For this table we took 10 crystals that contain nitrogen and ran SevenNet-0 calculations in SevenNet to get their density and mean nearest-neighbour distance. The mean atomic mass column came from the formulas, not from the calculations.

<table>
<tr><th>crystal</th><th>structure</th><th>density (g/cm³)</th><th>mean nearest-neighbour distance (Å)</th><th>mean atomic mass (u)</th></tr>
<tr><td>CuAg2C3S3N3</td><td>Cm</td><td>2.94</td><td>1.5329</td><td>37.79</td></tr>
<tr><td>AlBN2</td><td>P3m1</td><td>3.31</td><td>1.6438</td><td>16.45</td></tr>
<tr><td>GaAl3N4</td><td>Cc</td><td>3.94</td><td>1.9068</td><td>25.84</td></tr>
<tr><td>ZrRuMo4N6</td><td>P3m1</td><td>8.66</td><td>2.1761</td><td>55.01</td></tr>
<tr><td>MoN</td><td>NiAs type</td><td>8.97</td><td>2.1866</td><td>54.98</td></tr>
<tr><td>ZrHf3WMoN6</td><td>R3</td><td>12.20</td><td>2.2241</td><td>82.54</td></tr>
<tr><td>Hf4CN3</td><td>Pm-3m</td><td>13.42</td><td>2.2819</td><td>96.00</td></tr>
<tr><td>ZrHf3C2N2</td><td>I4/mmm</td><td>11.49</td><td>2.2965</td><td>84.84</td></tr>
<tr><td>Ga2In4As4PN</td><td>C222</td><td>5.29</td><td>2.4061</td><td>78.62</td></tr>
<tr><td>Sr2BrN</td><td>R-3m</td><td>4.46</td><td>2.8061</td><td>67.29</td></tr>
</table>

Hf4CN3 stood out with the highest density of the set, 13.42 g/cm³, and CuAg2C3S3N3 with the lowest density, 2.94 g/cm³. When we lined up mean atomic mass against density, the crystals with a higher mean atomic mass mostly had a higher density too, though not in every case. An exception we marked was Ga2In4As4PN. Its mean atomic mass of 78.62 u was higher than the 54.98 u of MoN, but its density of 5.29 g/cm³ came out lower than the 8.97 g/cm³ of MoN. Although Ga2In4As4PN had the heavier atoms, it was the less dense of the two. Its volume per atom was 24.675 Å³, while that of MoN was 10.176 Å³, and that accounted for the difference. Averaged over the 3 crystals that contain hafnium, the density came to 12.37 g/cm³, and over the rest to 5.37 g/cm³.